Below are the maximum gap near the Fermi level and maximum atomic spin moment of 10 cadmium-doped crystals. Every value was computed with PBE using VASP. The geometries used here come from an earlier relaxation with PBEsol.

| crystal | crystal structure | defect | max. gap near the Fermi level (eV) | max. spin moment of an atom (μB) |
|---|---|---|---|---|
| LaYAl2O6 | R32 | Cd-doped, cell of 40 atoms | 4.453 | 0.11 |
| Al3GaO6 | R3 | Cd-doped, cell of 40 atoms | 4.178 | 0.10 |
| Li2AlGaO4 | C2/m | Cd-doped, cell of 32 atoms | 3.981 | 0.12 |
| La2ScAlO6 | R-3 | Cd-doped, cell of 40 atoms | 3.782 | 0.13 |
| MgAl2H8 | – | Cd-doped, sheet, cell of 44 atoms | 2.679 | 0.30 |
| GaAlN2 | Cm | Cd-doped, cell of 36 atoms | 2.346 | 0.13 |
| ScGaIn2O6 | R3 | Cd-doped, cell of 40 atoms | 2.064 | 0.10 |
| AlGa2InO6 | Cm | Cd-doped, cell of 30 atoms | 1.999 | 0.16 |
| YAlIn2N4 | Pm | Cd-doped, cell of 32 atoms | 0.831 | 0.14 |
| GeSb2Te4 | – | Cd-doped, sheet, cell of 28 atoms | 0.426 | 0.07 |

Of all the entries, Cd-doped MgAl2H8 comes out with the largest maximum atomic spin moment (0.30 μB) and Cd-doped GeSb2Te4 with the smallest maximum atomic spin moment (0.07 μB). We see no consistent pattern between the maximum gap near the Fermi level and the maximum atomic spin moment among these entries.